Below, the table shows the shear modulus and minimum optical phonon frequency of 11 crystals of space group Pmm2 that contain oxygen, as we calculate them with MACE-MPA-0 in MACE 0.3.16.

| crystal | shear modulus (GPa) | min. optical phonon at Γ (cm⁻¹) |
|---|---|---|
| KLiTa2O6 | 78 | 72 |
| NaLaSn2O6 | 71 | 59 |
| BaZr2PbO6 | 65 | 41 |
| KLaZr2O6 | 62 | 49 |
| Li2TaNbO6 | 53 | 74 |
| TiNbPb2O6 | 38 | 34 |
| Ca2ScNbO6 | 35 | 57 |
| ZrTiPb2O6 | 24 | 37 |
| NaAgGeO3 | 22 | 38 |
| HfTi2Pb3O9 | 21 | 32 |
| RbYTeO | 4 | 24 |

At 74 cm⁻¹, the minimum optical phonon frequency of Li2TaNbO6 is the highest minimum optical phonon frequency in the table. The lowest minimum optical phonon frequency belongs to RbYTeO, with 24 cm⁻¹. As a rule, the table shows a higher shear modulus for crystals whose minimum optical phonon frequency is higher.

The trend breaks for Li2TaNbO6 and NaLaSn2O6. Although the minimum optical phonon frequency of Li2TaNbO6 is higher (74 cm⁻¹, compared with 59 cm⁻¹ for NaLaSn2O6), the shear modulus of Li2TaNbO6 is lower (53 GPa, compared with 71 GPa). For the minimum optical phonon frequency, we find a mean of 34 cm⁻¹ among the 3 crystals that contain titanium and a mean of 52 cm⁻¹ among the others.